Comparison of Debye temperature, formation energy, elastic constant C11 and mean nearest-neighbour distance across crystals of three elements

Listed below are the Debye temperature, formation energy, elastic constant C11 and mean nearest-neighbour distance of 15 crystals of three elements. None of the values is taken from experiment: each was calculated with HSE06, with the unnamed code used for the runs.

<table>
<tr><th>crystal</th><th>structure</th><th>elastic Debye temperature (K)</th><th>formation energy (eV/atom)</th><th>C11 (GPa)</th><th>mean nearest-neighbour distance (Å)</th></tr>
<tr><td>AlCu2W</td><td>P4/mmm</td><td>414</td><td>0.0996</td><td>316</td><td>2.5585</td></tr>
<tr><td>Zr2N2O</td><td>I4/mmm</td><td>410</td><td>-2.2653</td><td>200</td><td>2.0339</td></tr>
<tr><td>LuTaN2</td><td>P6_3/mmc</td><td>557</td><td>-1.6117</td><td>542</td><td>2.2458</td></tr>
<tr><td>ZrZnN2</td><td>P3m1</td><td>553</td><td>-1.0239</td><td>373</td><td>2.0396</td></tr>
<tr><td>Ta6As5P</td><td>P-62m</td><td>409</td><td>-0.7868</td><td>280</td><td>2.5750</td></tr>
<tr><td>ZnWN2</td><td>P6_3/mmc</td><td>528</td><td>-0.3147</td><td>606</td><td>2.1274</td></tr>
<tr><td>Sc3CuO</td><td>Pm-3m</td><td>559</td><td>-1.3168</td><td>210</td><td>2.3484</td></tr>
<tr><td>La3YO</td><td>Pm-3m</td><td>231</td><td>-1.1527</td><td>76</td><td>2.8133</td></tr>
<tr><td>ZrHfAl4</td><td>F-43m</td><td>523</td><td>-0.5512</td><td>271</td><td>2.7934</td></tr>
<tr><td>V2FeW</td><td>Heusler</td><td>480</td><td>0.2187</td><td>485</td><td>2.5595</td></tr>
<tr><td>ZrNbC2</td><td>P-3m1</td><td>783</td><td>-0.8535</td><td>561</td><td>2.2716</td></tr>
<tr><td>TaW2N3</td><td>R32</td><td>552</td><td>-0.4399</td><td>688</td><td>2.1896</td></tr>
<tr><td>Ta2Al3Rh</td><td>P6_3/mmc</td><td>455</td><td>-0.6827</td><td>327</td><td>2.6091</td></tr>
<tr><td>HfZn3Ga3</td><td>R-3m</td><td>321</td><td>-0.2090</td><td>177</td><td>2.7733</td></tr>
<tr><td>Y3MgN</td><td>Pm-3m</td><td>386</td><td>-0.7984</td><td>121</td><td>2.6422</td></tr>
</table>

- The Debye temperature and the elastic constant C11 are seen to rise together in most cases, so that crystals with a higher Debye temperature tend to show a higher elastic constant C11.
- The trend does not hold for Sc3CuO and V2FeW: although Sc3CuO has the higher Debye temperature of the two (559 K against 480 K), its elastic constant C11 of 210 GPa is lower than the 485 GPa of V2FeW.
- The crystals ZnWN2 and ZrHfAl4 have nearly the same Debye temperature (528 K and 523 K), yet their values of elastic constant C11 differ clearly: 606 GPa against 271 GPa.
- Averaged over the 4 crystals that contain zirconium, the Debye temperature comes to 567 K, against 445 K for the crystals that do not.